For 7 crystals that contain tantalum, the table gives mean nearest-neighbour distance and density as calculated with PBE+D3(BJ) in VASP.

```json
[
  {"crystal": "TaBi2Se3", "structure": "P3m1", "mean nearest-neighbour distance (Å)": 2.766, "density (g/cm³)": 9.358},
  {"crystal": "Zr2HfTaS8", "structure": "P3m1", "mean nearest-neighbour distance (Å)": 2.528, "density (g/cm³)": 5.304},
  {"crystal": "ZrTaW2Se8", "structure": "Pmm2", "mean nearest-neighbour distance (Å)": 2.566, "density (g/cm³)": 8.307},
  {"crystal": "Ta2VMoS8", "structure": "Pmm2", "mean nearest-neighbour distance (Å)": 2.411, "density (g/cm³)": 5.918},
  {"crystal": "TaSnSe4", "structure": "P-6m2", "mean nearest-neighbour distance (Å)": 2.675, "density (g/cm³)": 7.484},
  {"crystal": "TaWMo2Se3S5", "structure": "Pm", "mean nearest-neighbour distance (Å)": 2.443, "density (g/cm³)": 7.085},
  {"crystal": "TaWSe4", "structure": "P-3m1", "mean nearest-neighbour distance (Å)": 2.565, "density (g/cm³)": 9.133}
]
```

In most cases, the crystals with the larger mean nearest-neighbour distance also have the higher density. Compare TaSnSe4 with TaWSe4: mean nearest-neighbour distance 2.675 Å against 2.565 Å, density 7.484 g/cm³ against 9.133 g/cm³. The mean nearest-neighbour distance of TaSnSe4 is larger, and still its density is lower.